Computed lattice parameter a and density of selected crystals of space group P6_3/mmc that contain nitrogen

The table lists the lattice parameter a and density of 8 crystals of space group P6_3/mmc that contain nitrogen, as calculated at the PET-MAD-S 1.6+D3(BJ) level with UPET.

| crystal | a (Å) | density (g/cm³) |
|---|---|---|
| ScN | 3.6895 | 3.72 |
| Ti4AlN3 | 2.9754 | 4.87 |
| ZnMoN2 | 2.8878 | 8.17 |
| Zr2SN2 | 3.6109 | 5.59 |
| MgMoN2 | 2.8952 | 6.48 |
| CaMoN2 | 3.0076 | 6.12 |
| AlN | 3.2916 | 3.51 |
| Li3N | 3.4673 | 1.80 |

The largest lattice parameter a in the table is found for ScN (3.6895 Å), and the smallest for ZnMoN2 (2.8878 Å). The lattice parameter a and the density are found to change in opposite directions in most cases. A departure from this tendency is seen for ScN and Li3N. Although the lattice parameter a of ScN (3.6895 Å) is larger than that of Li3N (3.4673 Å), its density is higher, at 3.72 g/cm³ against 1.80 g/cm³. When the crystals are divided according to whether they contain molybdenum, mean lattice parameters a of 2.9302 Å (for the 3 that do) and 3.4069 Å (for the others) are found.